Films with (100) faces: calculated work function, mean nearest-neighbour distance, maximum atomic spin moment and density of states near the Fermi level

For 13 films with (100) faces, the work function, mean nearest-neighbour distance, maximum atomic spin moment and density of states near the Fermi level were calculated with PBE, using the unnamed code. The results are given in the table below.

| crystal | crystal structure | film | work function (eV) | mean nearest-neighbour distance (Å) | max. spin moment of an atom (μB) | DOS within 0.2 eV of the Fermi level (states/eV per atom) |
|---|---|---|---|---|---|---|
| Mn2AlB2(100) | Cmmm | 7.2 Å | 4.479 | 2.0096 | 2.47 | 0.6 |
| TiTa3NbC5(100) | – | 9 Å, Ti at the surface | 3.978 | 2.1023 | 0.16 | 0.4 |
| CrCoSi2(100) | P2_1 | 9.1 Å | 4.724 | 2.2850 | 1.41 | 0.8 |
| FeCo(100) | Cmmm | 7.1 Å | 3.989 | 2.3991 | 2.94 | 1.0 |
| MnFeGe4(100) | – | 9 Å, Ge at the surface | 4.504 | 2.4287 | 2.64 | 0.7 |
| Fe3Co2Pt(100) | P2/m | 12.6 Å | 4.870 | 2.4320 | 2.95 | 0.7 |
| CoCu(100) | C2/m | 12.3 Å | 4.825 | 2.4355 | 1.72 | 0.9 |
| CaMn5S6(100) | C2/m | 11.1 Å | 4.554 | 2.4618 | 4.16 | 0.4 |
| Nb3Co8(100) | C2/m | 12.0 Å | 4.270 | 2.4871 | 1.50 | 1.2 |
| Ni3Pt(100) | C2/m | 8.5 Å | 5.217 | 2.5135 | 0.81 | 1.7 |
| La2NiS4(100) | I4/mmm | 7.0 Å | 4.928 | 2.5304 | 0.64 | 0.5 |
| Mn2AlSb(100) | P2_1 | 4.9 Å | 4.268 | 2.6052 | 3.28 | 0.8 |
| NbMnGe4(100) | C2/m | 12.6 Å | 4.476 | 2.6421 | 2.16 | 0.6 |

Within this table, the maximum atomic spin moment and the work function appear to be unrelated. For FeCo(100) and Fe3Co2Pt(100), the maximum atomic spin moment is nearly equal (2.94 μB and 2.95 μB), while the work function differs markedly (3.989 eV and 4.870 eV).